Here we list 16 crystals of two elements together with their density and mean nearest-neighbour distance. The values are results of SCAN+rVV10 calculations that we run in VASP 6.6.1. We take the mean atomic mass from the formula, not from the calculations.

| crystal | structure | density (g/cm³) | mean atomic mass (u) | mean nearest-neighbour distance (Å) |
|---|---|---|---|---|
| CuPt3 | P4/mmm | 19.4 | 162.20 | 2.642 |
| PtRu | P4/mmm | 17.7 | 148.07 | 2.684 |
| Cu5Ag | P4/mmm | 9.7 | 70.93 | 2.510 |
| PtSe2 | CdI2 type | 9.1 | 117.67 | 2.495 |
| HgS | P3_221 | 7.9 | 116.33 | 2.371 |
| NiO | R-3m | 6.9 | 37.35 | 2.075 |
| CdTe | zinc blende | 5.8 | 120.00 | 2.814 |
| ZnO | wurtzite | 5.8 | 40.69 | 1.965 |
| InAs | wurtzite | 5.6 | 94.87 | 2.627 |
| SrO | rock salt | 5.0 | 51.81 | 2.574 |
| Te2C | Cmce | 4.5 | 89.07 | 1.916 |
| ZnS | zinc blende | 4.2 | 48.72 | 2.320 |
| MgTe | P4_2/mnm | 3.6 | 75.95 | 2.768 |
| TiS2 | P4_2/mnm | 3.2 | 37.33 | 2.365 |
| MgS | wurtzite | 2.1 | 28.18 | 2.437 |
| LiO | P4_2/mmc | 1.9 | 11.47 | 1.892 |

Of all crystals in the table, CdTe has the largest mean nearest-neighbour distance (2.814 Å) and LiO the smallest (1.892 Å). As a rule, where the mean atomic mass is higher, the mean nearest-neighbour distance is larger too. Compare Te2C with MgS: Te2C has the higher mean atomic mass, 89.07 u against 28.18 u, while its mean nearest-neighbour distance of 1.916 Å is smaller than the 2.437 Å of MgS.